Net spin moment per atom and density of states near the Fermi level for a set of crystals that contain cobalt

The net spin moment per atom and density of states near the Fermi level of 10 crystals that contain cobalt are given in the table below. None of these values is measured: each was calculated with PBE in Elk 10.4.9.

<table>
<tr><th>crystal</th><th>structure</th><th>net moment per atom (μB)</th><th>DOS within 0.2 eV of the Fermi level (states/eV per atom)</th></tr>
<tr><td>FeCo</td><td>CsCl type</td><td>2.259</td><td>0.70</td></tr>
<tr><td>ZrCo</td><td>CsCl type</td><td>0.425</td><td>0.91</td></tr>
<tr><td>CoGe</td><td>CsCl type</td><td>0.389</td><td>0.63</td></tr>
<tr><td>CoCu3</td><td>Fm-3m</td><td>0.383</td><td>1.43</td></tr>
<tr><td>Co3SnC</td><td>Pm-3m</td><td>0.369</td><td>0.75</td></tr>
<tr><td>TiAlCoPt</td><td>Pmmm</td><td>0.221</td><td>0.72</td></tr>
<tr><td>CoMoSi</td><td>half-Heusler</td><td>0.214</td><td>1.33</td></tr>
<tr><td>BeCo</td><td>CsCl type</td><td>0.176</td><td>0.95</td></tr>
<tr><td>HfCoNiSi2</td><td>I-4m2</td><td>0.139</td><td>0.61</td></tr>
<tr><td>CoW3</td><td>Cu3Au type</td><td>0.000</td><td>1.15</td></tr>
</table>

I could not find a clear connection between the density of states near the Fermi level and the net spin moment per atom in these results. CoCu3 comes out with the highest density of states near the Fermi level in the table, 1.43 states/eV per atom, whilst HfCoNiSi2 has the lowest density of states near the Fermi level, 0.61 states/eV per atom.